# Computed formation energy, volume per atom and minimum direct gap of selected crystals that contain tellurium

For 8 crystals that contain tellurium, the formation energy, volume per atom and minimum direct gap were computed with WC, using Quantum ESPRESSO 7.5. The results are given in the table.

```
crystal,structure,formation energy (eV/atom),volume per atom (Å³),minimum direct gap (eV)
Cd2TeSe,P-4m2,-0.442,31.3,0.343
YAgTeS,Pmm2,-1.075,24.6,0.517
LiTeH,Pmc2_1,-0.377,22.4,1.799
ZnTe,zinc blende,-0.388,27.9,1.238
Na2Cd3Te4,P-43m,-0.491,33.7,0.881
Zn6TeSe3S2,P3m1,-0.631,22.2,0.214
LiTaTe2,P6_3/mmc,-0.573,22.1,0.977
Zn3TeS2,P3m1,-0.625,22.0,0.241
```

Looking at the minimum direct gap column, the largest value is 1.799 eV for LiTeH and the smallest is 0.214 eV for Zn6TeSe3S2. The formation energy and the minimum direct gap tend to go together in this table: a higher formation energy usually comes with a larger minimum direct gap. Compare Cd2TeSe with LiTaTe2. Although Cd2TeSe has the higher formation energy (-0.442 eV/atom versus -0.573 eV/atom), its minimum direct gap of 0.343 eV is smaller than the 0.977 eV of LiTaTe2. Likewise, Zn3TeS2 has a higher formation energy than YAgTeS (-0.625 eV/atom and -1.075 eV/atom), but its minimum direct gap is smaller than that of YAgTeS: 0.241 eV for Zn3TeS2 compared with 0.517 eV for YAgTeS. Averaged over the 3 crystals that contain sulfur, the minimum direct gap is 0.324 eV. For the remaining crystals the mean is 1.048 eV.